The table below covers 9 crystals of space group Cm. The bulk modulus, minimum optical phonon frequency and shear modulus in it were calculated with PET-OMat-S, using UPET.

| crystal | bulk modulus (GPa) | min. optical phonon at Γ (cm⁻¹) | shear modulus (GPa) |
|---|---|---|---|
| Ti2NiSe2S2 | 80.01 | 102.98 | 45.57 |
| YScAlN3 | 160.22 | 100.50 | 104.50 |
| Fe2NiPdPt2 | 159.57 | 100.01 | 108.57 |
| IrTeS | 94.24 | 65.53 | 42.33 |
| AlGa6SbAs6 | 56.74 | 56.01 | 36.48 |
| Al5GaSb3P3 | 58.09 | 36.86 | 31.38 |
| Cd5PbS6 | 48.42 | 36.72 | 11.74 |
| Ge5SnTe4Se2 | 30.07 | 34.82 | 17.72 |
| In4AuSb5 | 39.10 | 28.86 | 8.25 |

- There's a tendency here. Where the shear modulus is higher, the bulk modulus is usually higher as well.
- Against the trend, Ti2NiSe2S2 has a higher shear modulus than IrTeS, 45.57 GPa against 42.33 GPa, and a bulk modulus that is lower, 80.01 GPa against 94.24 GPa.
- Averaged over the 3 crystals that contain antimony, the bulk modulus is 51.31 GPa, while the others come to 95.42 GPa.
- Among these crystals, YScAlN3 has the highest bulk modulus, 160.22 GPa, while Ge5SnTe4Se2 has the lowest, 30.07 GPa.